For 15 crystals of space group P-3m1 that contain fluorine, I calculated the net spin moments per atom with r2SCAN as implemented in VASP 6.6.1. The results are collected in the following table. All calculations used structures that had previously been relaxed with PBE+U. Note on the mean atomic mass: it follows from the formula and does not depend on the calculations.

| crystal | mean atomic mass (u) | net moment per atom (μB) |
|---|---|---|
| Na6VMn2F18 | 23.7 | 0.259 |
| Na2VO2F | 24.7 | 0.000 |
| AlFe2F9 | 25.8 | 0.000 |
| V2FeF9 | 27.4 | 0.000 |
| VFe2F9 | 27.8 | 0.000 |
| Mn2CoF9 | 28.3 | 0.949 |
| K3NaMn2F8 | 28.7 | 0.714 |
| K3NaCo2F8 | 29.3 | 0.429 |
| Ti2CrCu6F18 | 32.3 | 0.148 |
| Mn2CrCu6F18 | 32.8 | 0.296 |
| NiCu2O2F | 39.5 | 0.165 |
| Ti2MnAg6F18 | 42.2 | 0.111 |
| CrAg2F6 | 42.4 | 0.222 |
| Rb2MnInF6 | 45.5 | 0.000 |
| FeHg2F6 | 63.4 | 0.489 |

In this table I see no clear relation between the net spin moment per atom and the mean atomic mass.